The table below gives the defect formation energy and density of states near the Fermi level of 9 point defects in crystals that contain molybdenum. All values were calculated with PBEsol in the unnamed plane-wave code.

| crystal | crystal structure | defect | defect formation energy (eV) | DOS within 0.4 eV of the Fermi level (states/eV per atom) |
|---|---|---|---|---|
| Zr3WMo2N6 | R3 | Mo-on-Zr antisite (site 2 of 3), cell of 36 atoms | 2.1 | 0.307 |
| TaWMo2N4 | P-6m2 | W-on-Mo antisite, cell of 32 atoms | 0.5 | 0.331 |
| Ti5Ir6Mo | Pm | H interstitial, cell of 25 atoms | -0.2 | 0.698 |
| WMoB | P3m1 | B interstitial, cell of 28 atoms | 0.0 | 0.415 |
| TaV2MoC4 | C2/m | Mo-on-V antisite, cell of 32 atoms | 1.1 | 0.456 |
| Sr4AlMoO8 | Cmmm | Al interstitial, cell of 29 atoms | 2.3 | 0.154 |
| WMoC2 | Pmm2 | C interstitial, cell of 33 atoms | 4.1 | 0.198 |
| TiAl6Mo | C2/m | N interstitial, cell of 25 atoms | 0.0 | 0.365 |
| TaNb4Mo5 | P4/mmm | Ta-on-Mo antisite (site 3 of 3), cell of 40 atoms | 0.2 | 0.734 |

As a rule, the density of states near the Fermi level is lower where the defect formation energy is higher, though the rule is not strict. One exception is the Mo-on-V antisite in TaV2MoC4. Its defect formation energy is higher than that of the N interstitial in TiAl6Mo (1.1 eV against 0.0 eV), and still its density of states near the Fermi level, at 0.456 states/eV per atom, is higher than that of the N interstitial in TiAl6Mo, at 0.365 states/eV per atom. No crystal in the table exceeds the defect formation energy of the C interstitial in WMoC2, which is 4.1 eV, and none falls below that of the H interstitial in Ti5Ir6Mo, which is -0.2 eV. All defects considered here are neutral. Their energies refer to atoms exchanged with the pure elements.